**Density and volume per atom across crystals of space group P-6m2**

For 8 crystals of space group P-6m2, we calculated the density and volume per atom with PBE in VASP 6.6.1, and the results are gathered in the table below. Unlike the other columns, the mean atomic mass needs no calculation of the crystal. The formula fixes it.

```
crystal  mean atomic mass (u)  density (g/cm³)  volume per atom (Å³)
Ca3ZrN3                 36.21             2.67                  22.6
Si2Ge3                  54.81             5.11                  17.8
Zn2NF                   40.94             5.86                  11.6
SiGe4                   63.72             5.73                  18.5
BaY3Si                  86.43             4.10                  35.0
CrCN                    26.00             4.96                   8.7
MgSc2C2                 27.65             3.30                  13.9
Au2TeS3                102.95             6.68                  25.6
```

Crystals with a larger volume per atom mostly have a higher mean atomic mass as well, although this is a tendency rather than a strict rule. An exception appears with Ca3ZrN3 and Si2Ge3. The mean atomic mass of Ca3ZrN3 is lower (36.21 u, against 54.81 u for Si2Ge3), even though Ca3ZrN3 has the larger volume per atom (22.6 Å³, against 17.8 Å³).